Computed maximum gap near the Fermi level and defect formation energy for a set of point defects in crystals that contain indium

The table below collects the maximum gap near the Fermi level and defect formation energy of 19 point defects in crystals that contain indium, all of which were calculated with PBE in Quantum ESPRESSO.

| crystal | crystal structure | defect | max. gap near the Fermi level (eV) | defect formation energy (eV) |
|---|---|---|---|---|
| InPS4 | I-4 | S interstitial, cell of 31 atoms | 1.95 | 1.009 |
| AlIn2As3 | I-4m2 | As vacancy (next to 2 Al and 2 In), cell of 29 atoms | 0.59 | 2.952 |
| Sc3In2N5 | C2/m | N vacancy (next to 1 In and 5 Sc), cell of 29 atoms | 0.79 | 2.958 |
| AlInO3 | R32 | Al-on-In antisite, cell of 40 atoms | 2.30 | −3.284 |
| ScAl2InN4 | Pm | Sc interstitial, cell of 33 atoms | 1.06 | 3.041 |
| Al3GaIn2N6 | Cm | Ga-on-Al antisite (site 3 of 3), cell of 36 atoms | 1.46 | 1.761 |
| GaInCu2O4 | P-3m1 | In vacancy, cell of 31 atoms | 0.32 | 5.216 |
| AlGa2InO6 | Cm | In-on-Ga antisite (4-fold site), cell of 30 atoms | 2.02 | 1.575 |
| In2Ge2O7 | C2/m | O vacancy (site 2 of 3), cell of 32 atoms | 1.92 | 2.784 |
| AlGaInP3 | Imm2 | Al interstitial, cell of 31 atoms | 1.13 | 3.345 |
| ScInCdO4 | R3m | Cd vacancy, cell of 27 atoms | 1.41 | 4.992 |
| InAgO2 | R-3m | Ag vacancy, cell of 27 atoms | 0.57 | 1.375 |
| YSc6InN8 | Cmmm | In-on-Sc antisite (site 2 of 3), cell of 32 atoms | 0.65 | 4.655 |
| YAlInN3 | P3m1 | Al interstitial, cell of 25 atoms | 0.95 | 4.678 |
| Y2Sc2InN5 | C2/m | H interstitial, cell of 31 atoms | 0.87 | 0.790 |
| GaIn5N6 | P3m1 | N vacancy (site 5 of 6), cell of 35 atoms | 0.22 | 1.543 |
| Ga3InN4 | Amm2 | N vacancy (next to 3 Ga and 1 In), −0.5% biaxial strain in the (010) plane, cell of 31 atoms | 1.59 | 2.304 |
| Al3Ga2InAs6 | Cm | In-on-Al antisite (site 3 of 3), cell of 24 atoms | 0.54 | 0.656 |
| Ga5InP6 | Cm | Ga vacancy (site 4 of 5), cell of 23 atoms | 0.79 | 4.008 |

Of all the crystals listed, the In vacancy in GaInCu2O4 shows the highest defect formation energy (5.216 eV), while the lowest defect formation energy belongs to the Al-on-In antisite in AlInO3 (−3.284 eV). In this table, the defect formation energy and the maximum gap near the Fermi level do not appear to be related in any clear way.